Crystals that contain antimony and their formation energy, bulk modulus, elastic constant C44 and elastic constant C33

The table below lists formation energy, bulk modulus, elastic constant C44 and elastic constant C33 for 10 crystals that contain antimony, all calculated with PBE in Quantum ESPRESSO.

```
crystal,formation energy (eV/atom),bulk modulus (GPa),C44 (GPa),C33 (GPa)
BaIn2SbP (P6_3mc),-0.5235,37,23,68
GaIn2Sb3 (P3m1),-0.1163,38,19,74
Ga4BiSb3 (P-4m2),-0.1126,40,28,59
AlGaInSb3 (P3m1),-0.1239,43,22,86
AlGa2Sb3 (P3m1),-0.1657,45,24,96
NaSbF4 (R-3m),-2.3982,47,21,58
SiSb2O7 (P6_3/m),-1.4480,48,19,113
PbSbAsO6 (P312),-1.2690,100,36,112
Ba2AlSbO6 (P4/mmm),-2.3324,135,114,188
Li2TaSbO6 (R-3),-2.1486,148,119,276
```

Li2TaSbO6 shows the highest elastic constant C33 in the table (276 GPa), while NaSbF4 shows the lowest (58 GPa). The bulk modulus and the elastic constant C33 mostly rise together in this table. NaSbF4 runs against this tendency: its bulk modulus of 47 GPa is higher than that of GaIn2Sb3 (38 GPa), yet its elastic constant C33, 58 GPa, is lower than the 74 GPa of GaIn2Sb3. Among the 4 crystals that contain oxygen, the elastic constant C33 averages 172 GPa. The remaining crystals average 74 GPa.

Whether each of these crystals can actually be made is not shown by such calculations. Some of them exist only on paper.